We calculate the band gaps of 11 crystals that contain gallium with r2SCAN+D4 in VASP 6.6.1, and the following table reports the results. We take the crystal structures from relaxations carried out beforehand with r2SCAN. We derive the mean atomic mass from the formula alone, not from the calculations. The calculations say nothing about whether all of these crystals can be made. Some of them are purely hypothetical.

```json
[
  {"crystal": "Ga4AsN3 (P3m1)", "band gap (eV)": 0.000, "mean atomic mass (u)": 49},
  {"crystal": "KGaSeO (Pmm2)", "band gap (eV)": 0.000, "mean atomic mass (u)": 51},
  {"crystal": "Ga5Hg (P-6m2)", "band gap (eV)": 0.000, "mean atomic mass (u)": 92},
  {"crystal": "Ga4Sb3As (P3m1)", "band gap (eV)": 0.000, "mean atomic mass (u)": 90},
  {"crystal": "GaIn5As6 (P3m1)", "band gap (eV)": 0.000, "mean atomic mass (u)": 91},
  {"crystal": "KGaSO (Pmm2)", "band gap (eV)": 0.238, "mean atomic mass (u)": 39},
  {"crystal": "Ga3Sb2As (Imm2)", "band gap (eV)": 0.311, "mean atomic mass (u)": 88},
  {"crystal": "Ga2In3As5 (C2)", "band gap (eV)": 0.346, "mean atomic mass (u)": 86},
  {"crystal": "Ga4SbAsP2 (Amm2)", "band gap (eV)": 0.431, "mean atomic mass (u)": 67},
  {"crystal": "GaIn5P6 (P3m1)", "band gap (eV)": 0.834, "mean atomic mass (u)": 69},
  {"crystal": "Ga3AlAs4 (Amm2)", "band gap (eV)": 1.162, "mean atomic mass (u)": 67}
]
```

In this table the mean atomic mass and the band gap show no clear relation.